**Calculated minimum direct gap and ionisation energy of films with (11-20) faces**

Below are minimum direct gap and ionisation energy for 14 films with (11-20) faces. These are calculated values, obtained with r2SCAN in VASP.

| crystal | crystal structure | film | minimum direct gap (eV) | ionisation energy (eV) |
|---|---|---|---|---|
| RbSbF6(11-20) | R-3 | 11.6 Å | 6.2 | 10.2 |
| NaLuS2(11-20) | R-3m | 3.9 Å | 3.6 | 6.0 |
| Al3GaP2N2(11-20) | P3m1 | 3.5 Å | 3.1 | 6.0 |
| Al3As2P(11-20) | P3m1 | 4.0 Å | 2.6 | 6.1 |
| Al2GaAsP2(11-20) | P3m1 | 3.9 Å | 2.5 | 6.0 |
| YTeCl(11-20) | P6_3mc | 8.5 Å | 2.3 | 5.6 |
| Ga2BAs3(11-20) | P3m1 | 3.9 Å | 2.0 | 5.7 |
| Al2GaIn2As5(11-20) | R3m | 8.3 Å | 1.6 | 5.4 |
| Al2In2P3N(11-20) | P3m1 | 7.7 Å | 1.5 | 5.6 |
| Cs2O(11-20) | R-3m | 18.6 Å | 1.2 | 2.1 |
| SnPbSe2(11-20) | R-3m | 17.3 Å | 0.8 | 4.5 |
| SiGe2C(11-20) | P3m1 | 7.1 Å | 0.7 | 4.8 |
| CsCd4P3(11-20) | R-3m | 6.5 Å | 0.5 | 4.2 |
| Cu2AsCl(11-20) | P3m1 | 5.0 Å | 0.3 | 4.9 |

The largest minimum direct gap is found for RbSbF6(11-20), with 6.2 eV. The smallest is found for Cu2AsCl(11-20), with 0.3 eV. In most cases, the crystal with the higher ionisation energy also has the larger minimum direct gap. The tendency does not hold for Cu2AsCl(11-20) and Cs2O(11-20). Here Cu2AsCl(11-20) has the higher ionisation energy, 4.9 eV against 2.1 eV, but a smaller minimum direct gap, 0.3 eV against 1.2 eV.